This table covers 12 crystals that contain aluminium. It gives their formation energy and volume per atom, calculated with PBEsol. The program was VASP 6.6.1.

\begin{tabular}{lrrr}
\hline
crystal & structure & formation energy (eV/atom) & volume per atom (Å³) \\
\hline
AlGa2InBi3As & Cm & 0.01 & 30.7 \\
SrAlSn & P-6m2 & -0.44 & 28.2 \\
AlGaIn2P4 & Pm & -0.33 & 22.7 \\
Al5In2P7 & I-4m2 & -0.46 & 21.8 \\
AlIn2SbN2 & I-4m2 & -0.29 & 18.2 \\
Y5AlN6 & P-6m2 & -1.57 & 15.8 \\
TiNbAl3NiRu4 & Amm2 & -0.60 & 13.7 \\
Al4Ni3Os & Im-3m & -0.62 & 12.3 \\
Na3LiAl4O8 & C2 & -2.65 & 12.1 \\
Al2CS & R-3m & -0.45 & 12.0 \\
Sc2Al2InN5 & I4/mmm & -1.25 & 10.5 \\
Al3WMo2O12 & C2/m & -2.53 & 10.0 \\
\hline
\end{tabular}

The formation energy is highest for AlGa2InBi3As, 0.01 eV/atom, and lowest for Na3LiAl4O8, -2.65 eV/atom. There is a positive tendency. Where the volume per atom is larger, the formation energy is mostly higher too. Not every pair fits. For Y5AlN6 the volume per atom is 15.8 Å³ and the formation energy is -1.57 eV/atom. For Al2CS they are 12.0 Å³ and -0.45 eV/atom. The formation energy of Y5AlN6 is lower, although its volume per atom is larger. A close volume per atom does not imply a close formation energy. For Al4Ni3Os the values are 12.3 Å³ and -0.62 eV/atom. For Na3LiAl4O8 they are 12.1 Å³ and -2.65 eV/atom. Of the crystals listed, 5 contain indium. Mean formation energy: -0.46 eV/atom. Mean for the remainder: -1.27 eV/atom.

Whether each crystal can be made remains open. Some appear only on paper.